**Crystals of space group Cmm2 that contain iridium: calculated lattice parameter b, lattice parameter a, formation energy and density**

Using PBEsol in VASP, we computed the lattice parameter b, lattice parameter a, formation energy and density of 12 crystals of space group Cmm2 that contain iridium. The table summarizes what came out.

\begin{tabular}{lrrrr}
\hline
crystal & b (Å) & a (Å) & formation energy (eV/atom) & density (g/cm³) \\
\hline
NaYAu5Ir5 & 9.306 & 5.33 & 0.041 & 15.53 \\
Co5Ir3 & 7.202 & 5.17 & 0.048 & 15.28 \\
NaYAg5Ir5 & 9.349 & 5.32 & 0.184 & 12.20 \\
Ir2RuWO8 & 6.520 & 6.42 & -1.245 & 10.24 \\
TaIr2RuO8 & 6.556 & 6.44 & -1.453 & 10.09 \\
Al5Cu4Ir3 & 8.095 & 4.58 & -0.159 & 9.85 \\
ZrCo5IrGe6 & 8.895 & 5.02 & -0.402 & 9.75 \\
TaVIr2O8 & 6.684 & 6.59 & -1.822 & 9.64 \\
TiIr2WO8 & 6.737 & 6.65 & -1.772 & 9.50 \\
NbIr2RuO8 & 6.563 & 6.44 & -1.417 & 9.00 \\
VIr2RuO8 & 6.351 & 6.34 & -1.341 & 8.91 \\
NbVIr2O8 & 6.686 & 6.61 & -1.788 & 8.52 \\
\hline
\end{tabular}

The table shows an inverse tendency between formation energy and lattice parameter a. A higher formation energy mostly comes with a smaller lattice parameter a. NaYAg5Ir5 and Al5Cu4Ir3 go against this tendency. The formation energy of NaYAg5Ir5 (0.184 eV/atom) is higher than that of Al5Cu4Ir3 (-0.159 eV/atom), yet its lattice parameter a (5.32 Å) is larger than the lattice parameter a of Al5Cu4Ir3 (4.58 Å).

A second exception is NaYAu5Ir5, which has a higher formation energy than ZrCo5IrGe6 (0.041 eV/atom against -0.402 eV/atom), yet its lattice parameter a is larger than that of ZrCo5IrGe6 (5.33 Å against 5.02 Å). Of the crystals listed, TiIr2WO8 has the largest lattice parameter a (6.65 Å) and Al5Cu4Ir3 has the smallest lattice parameter a (4.58 Å).